Band gaps of crystals that contain magnesium

For 11 crystals that contain magnesium, the band gaps were calculated with PBE+D4 in CP2K 2026.2, and the results are collected in the table. The crystal structures had been relaxed with PBE before these calculations. Mean atomic masses are given for reference. They follow from the chemical formulas and are not results of the calculations.

| crystal | structure | mean atomic mass (u) | band gap (eV) |
|---|---|---|---|
| Ba4MgZnAs4 | I222 | 93.87 | 0.720 |
| Li2MgSb2O7 | I4/mmm | 32.81 | 0.673 |
| MgAl | R-3m | 25.64 | 0.000 |
| SrMgF4 | P4/mmm | 31.32 | 5.644 |
| SrMgCl4 | P4/mmm | 42.29 | 3.095 |
| SrMgH4 | P4/mmm | 19.33 | 0.000 |
| MgAl | Imma | 25.64 | 0.000 |
| BaMg2P2 | P-3m1 | 49.58 | 1.399 |
| MgCd5Se3S3 | P3m1 | 76.62 | 0.813 |
| MgAl | Fd-3m | 25.64 | 0.000 |
| MgAl | P4/mmm | 25.64 | 0.000 |

Taking the 3 crystals that contain strontium as a group, their mean band gap is 2.913 eV. The remaining crystals average 0.451 eV. The band gap generally follows the mean atomic mass. A higher mean atomic mass usually comes with a larger band gap, though not in every case. One counterexample is Ba4MgZnAs4, whose mean atomic mass of 93.87 u is higher than that of SrMgF4 (31.32 u), although its band gap, 0.720 eV, is smaller than the 5.644 eV of SrMgF4. The same holds for MgCd5Se3S3 and SrMgCl4: although MgCd5Se3S3 has a higher mean atomic mass, 76.62 u compared with 42.29 u, its band gap (0.813 eV) is smaller than that of SrMgCl4 (3.095 eV).